**Summary of surface energy and mean nearest-neighbour distance in films that contain fluorine**

Below are surface energy and mean nearest-neighbour distance of 12 films that contain fluorine, all computed with PET-MAD-S 1.6 using UPET.

| crystal | crystal structure | film | surface energy (J/m²) | mean nearest-neighbour distance (Å) |
|---|---|---|---|---|
| BaClF(100) | P4/nmm | 6.5 Å | 0.548 | 2.7360 |
| CsKF2(110) | P4/mmm | 11.7 Å | 0.087 | 2.7349 |
| Ag2F(11-20) | CdI2 type | 6.1 Å | 0.780 | 2.4236 |
| Ba2CaF6(11-20) | P-3m1 | 4.2 Å | 0.444 | 2.3726 |
| CaF2(111) | fluorite | 15.7 Å | 0.502 | 2.3449 |
| CaCdF4(11-20) | R-3m | 5.7 Å | 0.769 | 2.2758 |
| ThNa2F6(10-10) | P-62m | 20.7 Å | 0.356 | 2.2532 |
| SrZnNF(100) | P4/nmm | 5.5 Å | 0.883 | 2.1620 |
| SnF2(001) | P4_12_12 | 12.4 Å | 0.125 | 2.0737 |
| Li2HfF6(10-10) | P-31m | 17.2 Å | 0.380 | 1.9689 |
| RhF3(11-20) | R-3c | 4.9 Å | 1.343 | 1.9180 |
| LiAgF2(10-10) | R-3m | 5.1 Å | 0.464 | 1.9065 |

In this set, the mean nearest-neighbour distance does not follow the surface energy in any clear way.